## Substitution energy, maximum gap near the Fermi level and change in volume per atom of point defects in crystals that contain zinc

For 11 point defects in crystals that contain zinc, substitution energy, maximum gap near the Fermi level and change in volume per atom were calculated with PBE using VASP 6.6.1. The results are listed below.

\begin{tabular}{lrrrrr}
\hline
crystal & crystal structure & defect & substitution energy (eV) & max. gap near the Fermi level (eV) & change in volume (\%) \\
\hline
MgZnGe2O6 & R3 & Li-doped, cell of 40 atoms & 3.433 & 2.79 & -0.3 \\
Mg3Zn5O8 & Imm2 & Bi-doped, cell of 32 atoms & 5.225 & 1.61 & 4.0 \\
CdZnS2 & P-4m2 & Ag-doped, cell of 32 atoms & 1.875 & 1.21 & -0.7 \\
MgZn2O3 & Cmc2\_1 & La-doped, cell of 24 atoms & 0.146 & 1.21 & 6.8 \\
ZnSe & I-4m2 & P-doped, −1\% biaxial strain in the (001) plane, cell of 32 atoms & 1.794 & 1.16 & -0.7 \\
ZnO & rock salt & Mg-doped, cell of 32 atoms & -2.912 & 0.81 & -0.4 \\
Zn3CdSe4 & P-43m & In-doped, cell of 32 atoms & 1.016 & 0.77 & 1.6 \\
ZnCdSeS & R3m & Ag-doped, cell of 28 atoms & 1.646 & 0.74 & 0.5 \\
ZnCdSe2 & R3m & Cu-doped, cell of 28 atoms & 1.638 & 0.56 & -0.9 \\
Cu2ZnSnS4 & I-4 & Ge-doped, cell of 32 atoms & 0.105 & 0.41 & -1.7 \\
Zn3Si2GeN6 & P31m & Al-doped, cell of 36 atoms & -0.652 & 0.20 & 0.2 \\
\hline
\end{tabular}

Values of substitution energy range from -2.912 eV for Mg-doped ZnO to 5.225 eV for Bi-doped Mg3Zn5O8. The table shows a tendency for maximum gap near the Fermi level to be larger where substitution energy is higher.

The tendency does not hold for Ag-doped ZnCdSeS and La-doped MgZn2O3. With substitution energy values of 1.646 eV and 0.146 eV, the maximum gap near the Fermi level of Ag-doped ZnCdSeS is smaller: 0.74 eV against 1.21 eV. Of the crystals, 3 contain magnesium. Their substitution energy averages 2.935 eV, against 0.564 eV for the remainder.

All defects are neutral, and the energies refer to exchange of atoms with the pure elements.